Table of band gaps, crystals of four elements

Calculated values of band gaps follow for 6 crystals of four elements. Method: PBEsol. Program: Quantum ESPRESSO 7.5. The input structures had already been relaxed using PBE. Unlike the other columns, mean atomic mass is not a calculated value. It is set by the formula.

| crystal | mean atomic mass (u) | band gap (eV) |
|---|---|---|
| Mg2SiGeN4 (Pc) | 25.67 | 3.170 |
| Al2InBN4 (Pm) | 29.45 | 2.126 |
| BaSrZr2O6 (Amm2) | 50.34 | 3.186 |
| CsRbPtCl6 (F-43m) | 69.57 | 1.922 |
| Al3Ga4Sb3As4 (R3m) | 73.20 | 0.000 |
| HfVWC3 (P3m1) | 74.88 | 0.000 |

Mg2SiGeN4 (3.170 eV) and BaSrZr2O6 (3.186 eV) are close in band gap. Their mean atomic mass values, 25.67 u and 50.34 u, are well apart. The trend is negative. Crystals whose band gap is larger usually show a lower mean atomic mass. Compare BaSrZr2O6 and Mg2SiGeN4. Band gap: 3.186 eV and 3.170 eV. Mean atomic mass: 50.34 u and 25.67 u. So BaSrZr2O6 has the larger band gap but the higher mean atomic mass.